Computed band gaps of crystals of space group Cm that contain sulfur

Using LDA in CP2K 2026.2, we computed the band gaps of 14 crystals of space group Cm that contain sulfur. The table summarizes these results. The crystal structures were relaxed beforehand with PBE. We list the mean atomic mass for reference. It derives from the formula, not from the calculations.

| crystal | band gap (eV) | mean atomic mass (u) |
|---|---|---|
| ZnCrSeS | 0.00 | 57.1 |
| MnZnSeS | 1.36 | 57.8 |
| ZnNiSeS | 0.00 | 58.8 |
| Zr2FeSe2S2 | 0.00 | 65.8 |
| Zn4TeSeS2 | 0.71 | 66.5 |
| Cs2Rb2Se3S3 | 0.78 | 77.0 |
| ZnCd3Se2S2 | 0.46 | 78.1 |
| Ge5Te3SeS | 0.59 | 85.7 |
| Na2Bi2TeS3 | 0.90 | 86.0 |
| Zn6Te5S | 0.62 | 88.5 |
| Ge5Te4S | 0.58 | 90.6 |
| Cd3TeSeS | 0.17 | 96.0 |
| Ge2Sn2Te3S | 0.46 | 99.7 |
| In2Te2S | 0.00 | 103.4 |

We find no clear trend between the mean atomic mass and the band gap.